In the table, 19 crystals that contain manganese are listed together with their maximum atomic spin moments, obtained from optB86b-vdW calculations performed in VASP. The crystal structures used here had previously been relaxed with PBE. The mean atomic mass listed for each crystal is fixed by its formula rather than computed.

| crystal | structure | max. spin moment of an atom (μB) | mean atomic mass (u) |
|---|---|---|---|
| BaSrMn2O6 | Fm-3m | 2.68 | 43 |
| Mn2PdPt | Pmmm | 3.66 | 103 |
| MnCoNi6 | P4/mmm | 3.32 | 58 |
| MnCoAs | half-Heusler | 3.04 | 63 |
| HfMn6Ge2Sn4 | P6/mmm | 2.17 | 87 |
| Mn2AuPd | Pmmm | 3.67 | 103 |
| Mn3CoB2 | Fmm2 | 1.20 | 41 |
| MnCoSb | half-Heusler | 3.15 | 79 |
| LuMn6Ge2Sn4 | P6/mmm | 2.15 | 87 |
| Mn3Sn | P6_3/mmc | 1.72 | 71 |
| MnBiO3 | R3 | 4.15 | 62 |
| Mn2Sb | P-62m | 3.04 | 77 |
| ScMn6Ge2Sn4 | P6/mmm | 2.15 | 77 |
| Mn2As | P-62m | 3.01 | 62 |
| MnCoGe | P6_3/mmc | 2.64 | 62 |
| MnCo2Pd | P4mm | 3.46 | 70 |
| Mn3TeS2 | P3m1 | 4.31 | 59 |
| YMn6Ge2Sn4 | P6/mmm | 2.17 | 80 |
| MnFe2Co2NiPdPt | R3m | 3.40 | 81 |

No clear relation between maximum atomic spin moment and mean atomic mass is apparent in this table. A mean maximum atomic spin moment of 2.07 μB is obtained for the 5 crystals that contain tin, compared with 3.19 μB for the others.